Density of states near the Fermi level and work function across a set of films with (110) faces

The table below lists the density of states near the Fermi level and work function of 6 films with (110) faces, which I calculated with r2SCAN+SOC in VASP. The structures were not relaxed in these runs, as that had already been done with PBEsol.

```
crystal,crystal structure,film,DOS within 0.2 eV of the Fermi level (states/eV per atom),work function (eV)
CoNi(110),P4/mmm,8.6 Å,0.84,4.7
ReWMo(110),–,"9 Å, Re at the surface",0.84,5.0
WMo2(110),–,"9 Å, Mo at the surface",0.78,4.8
LaPtGe(110),I4_1md,7.5 Å,0.67,3.5
RhPb(110),CsCl type,7.0 Å,0.66,4.2
LiBi(110),P4/mmm,21.3 Å,0.25,3.7
```

There was a general tendency for a larger work function to go with a higher density of states near the Fermi level. WMo2(110) and CoNi(110) did not fit this. The work function of WMo2(110) was larger (4.8 eV against 4.7 eV), but its density of states near the Fermi level was lower, 0.78 states/eV per atom against 0.84 states/eV per atom.